## Crystals of two elements: elastic constant C33, maximum zone-centre phonon frequency without LO shift, minimum optical phonon frequency and volume per atom

The table lists the elastic constant C33, maximum zone-centre phonon frequency without LO shift, minimum optical phonon frequency and volume per atom of 6 crystals of two elements. All values were calculated with GFN1-xTB in tblite.

| crystal | C33 (GPa) | max. phonon at Γ, no LO shift (cm⁻¹) | min. optical phonon at Γ (cm⁻¹) | volume per atom (Å³) |
|---|---|---|---|---|
| WSe2 (P6_3/mmc) | 77.2 | 310.7 | 23.63 | 18.8 |
| InP (wurtzite) | 126.4 | 336.0 | 46.33 | 26.7 |
| GaAs (wurtzite) | 116.2 | 216.4 | 47.17 | 24.1 |
| Si7Sn (P-4m2) | 122.3 | 456.1 | 59.61 | 23.0 |
| BAs (wurtzite) | 406.5 | 709.4 | 127.90 | 13.1 |
| GeC (R-3m) | 356.1 | 941.1 | 129.56 | 12.9 |

The volume per atom is largest for InP and smallest for GeC. The maximum zone-centre phonon frequency without LO shift tends to fall as the volume per atom rises. An exception is InP. Its volume per atom is larger than that of WSe2 (26.7 Å³ against 18.8 Å³), but its maximum zone-centre phonon frequency without LO shift is higher: 336.0 cm⁻¹ against 310.7 cm⁻¹.